Formation energy and density of states near the Fermi level of crystals that contain sulfur

What this table holds is the formation energy and density of states near the Fermi level of 8 crystals that contain sulfur. None of it is measured: every value comes from optB88-vdW calculations run in CP2K 2026.2.

| crystal | structure | formation energy (eV/atom) | DOS within 0.2 eV of the Fermi level (states/eV per atom) |
|---|---|---|---|
| Re2Te3S | P3m1 | 0.158 | 1.09 |
| PtS2 | P6_3/mmc | -0.019 | 0.68 |
| ReTeS | P6_3mc | -0.051 | 0.88 |
| Ge3Se2S4 | P-3m1 | -0.248 | 0.16 |
| ReSnS4 | P-6m2 | -0.256 | 0.38 |
| TiSn2Se3S3 | Cm | -0.636 | 0.21 |
| CdPbS2 | P4/mmm | -0.657 | 0.14 |
| TiSeS | P3m1 | -1.390 | 0.20 |

There is a tendency here: where the formation energy is higher, the density of states near the Fermi level is usually higher too. Compare Ge3Se2S4 with TiSn2Se3S3. The formation energy is higher for Ge3Se2S4 (-0.248 eV/atom against -0.636 eV/atom), but the density of states near the Fermi level of Ge3Se2S4 is lower (0.16 states/eV per atom against 0.21 states/eV per atom). Of all the crystals here, the formation energy is highest for Re2Te3S (0.158 eV/atom) and lowest for TiSeS (-1.390 eV/atom). The 3 crystals that contain selenium have a mean formation energy of -0.758 eV/atom, while the others average -0.165 eV/atom.